Young's modulus, elastic constant C12, elastic constant C33 and formation energy: crystals of four elements

We calculated the Young's modulus, elastic constant C12, elastic constant C33 and formation energy of 9 crystals of four elements with SevenNet-0, using SevenNet. The table collects the results.

```
crystal      structure  Young's modulus (GPa)  C12 (GPa)  C33 (GPa)  formation energy (eV/atom)
Ca2TiSnO6       P4/mmm                  227.7      121.0      309.1                       -2.61
BaPbI2F2          R-3m                   19.4       29.4       25.7                       -1.97
Ba2InAgO4       P4/mmm                   62.4       40.6      150.9                       -1.86
Ca6GeSnO2       P4/mmm                   78.5       29.8       94.4                       -1.63
Hf2Ti2MoN5         R3m                  212.3      172.1      354.4                       -1.45
CaMnIrP2         I-4m2                  129.2       75.6      175.6                       -0.84
Zn3Cd3Se2S4       P3m1                   50.1       45.6       97.3                       -0.68
Al2CuPSe2        I-4m2                   64.9       38.6      103.8                       -0.64
Nb4BTe2C         P-3m1                  139.5      123.9      242.9                       -0.55
```

The elastic constant C33 ranges from 25.7 GPa for BaPbI2F2 up to 354.4 GPa for Hf2Ti2MoN5. Crystals with a higher elastic constant C12 mostly have a higher elastic constant C33 too. Zn3Cd3Se2S4 and Ba2InAgO4 go against this. Zn3Cd3Se2S4 has the higher elastic constant C12, 45.6 GPa to 40.6 GPa, while its elastic constant C33 of 97.3 GPa is lower than the 150.9 GPa of Ba2InAgO4.